# Table of elastic constant C11, Poisson's ratio and lattice parameter a for crystals with the spinel structure

This table gives 11 crystals with the spinel structure with their elastic constant C11, Poisson's ratio and lattice parameter a, calculated in SevenNet with SevenNet-0. The mean atomic mass column comes from the formula, not from the calculations.

| crystal | C11 (GPa) | Poisson's ratio | a (Å) | mean atomic mass (u) |
|---|---|---|---|---|
| ZnAl2O4 | 261.15 | 0.29 | 8.178 | 26.19 |
| ZnGa2O4 | 214.73 | 0.33 | 8.459 | 38.40 |
| Sc2ZnO4 | 208.63 | 0.31 | 8.826 | 31.33 |
| ZnIn2O4 | 184.32 | 0.34 | 9.054 | 51.29 |
| MgIn2O4 | 177.47 | 0.33 | 9.065 | 45.42 |
| Sc2CdO4 | 182.92 | 0.33 | 9.094 | 38.05 |
| In2FeO4 | 162.70 | 0.36 | 9.099 | 49.93 |
| Ni2CuS4 | 138.54 | 0.37 | 9.543 | 44.17 |
| Cr2NiS4 | 113.55 | 0.35 | 9.682 | 41.56 |
| LiMn2Se4 | 43.99 | 0.34 | 10.639 | 61.81 |
| La2CdS4 | 69.23 | 0.33 | 11.815 | 74.07 |

- Crystals with a larger lattice parameter a mostly have a lower elastic constant C11, with some exceptions.
- Sc2CdO4 and MgIn2O4 go against this: Sc2CdO4 has the larger lattice parameter a (9.094 Å against 9.065 Å) but the higher elastic constant C11 (182.92 GPa against 177.47 GPa).
- Elastic constant C11 spans from 43.99 GPa for LiMn2Se4 to 261.15 GPa for ZnAl2O4.
- Mean elastic constant C11: 198.85 GPa for the 7 crystals that contain oxygen, 91.33 GPa for the others.
- Replacing one element by the next of its group, going down, lowers elastic constant C11 each time: ZnAl2O4 261.15 GPa, ZnGa2O4 214.73 GPa, ZnIn2O4 184.32 GPa.